13 crystals of four elements were calculated with LDA in SIESTA. The table gives their density of states near the Fermi level and volume per atom. The column of mean atomic mass was taken from the formulas, not computed.

| crystal | mean atomic mass (u) | DOS within 0.2 eV of the Fermi level (states/eV per atom) | volume per atom (Å³) |
|---|---|---|---|
| ZnCd3Pt3Sn (Pmm2) | 138.32 | 0.3 | 16.731 |
| SrFePbBi (I4/mmm) | 139.91 | 1.2 | 25.827 |
| Al4NiAgRu2 (R-3m) | 59.58 | 0.5 | 13.107 |
| NbSnPb2O6 (P4/mmm) | 72.20 | 0.3 | 13.434 |
| AlBSbN (P3m1) | 43.39 | 0.2 | 15.141 |
| Nb2Cr2CN (P4mm) | 52.64 | 0.4 | 10.938 |
| HfSi3Ge2C2 (Cm) | 54.00 | 0.1 | 14.322 |
| TiMo3CN3 (P3m1) | 48.72 | 0.3 | 9.717 |
| Ti4TaC2N3 (R3m) | 43.85 | 0.4 | 9.623 |
| Ti4MoC2N3 (R3m) | 35.35 | 0.4 | 9.475 |
| Ti4VC2N3 (R3m) | 30.85 | 0.4 | 9.179 |
| HfTa2NbC4 (R3m) | 85.17 | 0.3 | 11.046 |
| Zr2HfMoN4 (Pmm2) | 64.11 | 0.4 | 11.049 |

Where the volume per atom is larger, the mean atomic mass is usually higher too. Compare AlBSbN with HfTa2NbC4: volume per atom 15.141 Å³ and 11.046 Å³, mean atomic mass 43.39 u and 85.17 u. Here the larger volume per atom comes with the lower mean atomic mass. Of all entries, SrFePbBi reaches the largest volume per atom (25.827 Å³), while Ti4VC2N3 has the smallest (9.179 Å³).

With LDA, volumes are usually a little too small, so the densities here are likely slightly high.